This table holds calculated minimum direct gaps for 12 crystals that contain oxygen. The method was PBE, and the program Quantum ESPRESSO. Before these calculations, the structures were relaxed with rev-vdW-DF2, which is not the method used here. The mean atomic mass in the table is not a result of the calculations. It follows directly from the chemical formula.

```
crystal    structure  minimum direct gap (eV)  mean atomic mass (u)
LaTaPb2O6       Pmm2                    2.107                    83
ZnPbO2          P4mm                    1.916                    76
GeO           Cmc2_1                    2.247                    44
NbSn2SbO6       Amm2                    1.333                    55
MgSiO3           R3m                    0.431                    20
PbO           Pmn2_1                    1.815                   112
PbO           P4/nmm                    2.208                   112
ZnGeO2        Cmc2_1                    2.076                    43
Ge3Pb5O8          Cm                    0.775                    86
SnO           Cmc2_1                    1.635                    67
PbC2O4           P-1                    2.731                    42
TaSn2SbO6       Amm2                    1.339                    64
```

No clear connection between the mean atomic mass and the minimum direct gap is apparent in these data. The largest minimum direct gap in the table is that of PbC2O4, at 2.731 eV, and the smallest is that of MgSiO3, at 0.431 eV.